The table lists the minimum direct gap and effective electron mass of 15 crystals that contain silicon, calculated with PBE in VASP. The geometry of each crystal was taken from a previous relaxation with r2SCAN. The mean atomic mass is not a result of the calculations. It follows directly from the chemical formula.

| crystal | structure | minimum direct gap (eV) | mean atomic mass (u) | electron mass (mₑ) |
|---|---|---|---|---|
| HfSiO4 | Fmmm | 4.31 | 45 | 0.8 |
| Si3GeO8 | P312 | 4.79 | 24 | 0.7 |
| SnSiO4 | P2_1 | 3.21 | 35 | 0.6 |
| SiGeO4 | P321 | 3.99 | 27 | 0.6 |
| SiCO4 | P2_1 | 6.71 | 17 | 0.6 |
| SiGeO4 | P2_1 | 4.56 | 27 | 0.5 |
| SnSiO4 | Fmmm | 2.40 | 35 | 0.5 |
| SiGeO4 | Fmmm | 4.17 | 27 | 0.5 |
| SiO2 | P6_422 | 5.91 | 20 | 0.5 |
| Si7SnC8 | P3m1 | 2.51 | 26 | 0.4 |
| Si3N4 | Fd-3m | 3.46 | 20 | 0.4 |
| HfZn4SiO8 | I-4 | 2.58 | 43 | 0.3 |
| Zr3SiO8 | P4/mmm | 0.72 | 36 | 0.3 |
| Zn4SiGeO8 | I-4 | 2.50 | 35 | 0.3 |
| Zn4SiSnO8 | I-4 | 1.87 | 38 | 0.3 |

- The largest minimum direct gap belongs to SiCO4, at 6.71 eV. The smallest minimum direct gap belongs to Zr3SiO8, at 0.72 eV.
- As a tendency, a larger effective electron mass goes with a larger minimum direct gap. A few crystals may depart from it.
- Not every pair follows the tendency. SnSiO4 (P2_1) has the larger effective electron mass (0.6 mₑ, compared with 0.5 mₑ for SiGeO4 (P2_1)), yet its minimum direct gap is smaller (3.21 eV, compared with 4.56 eV).
- Averaged over the 3 crystals that contain zinc, the minimum direct gap comes to 2.32 eV, compared with 3.90 eV for the rest.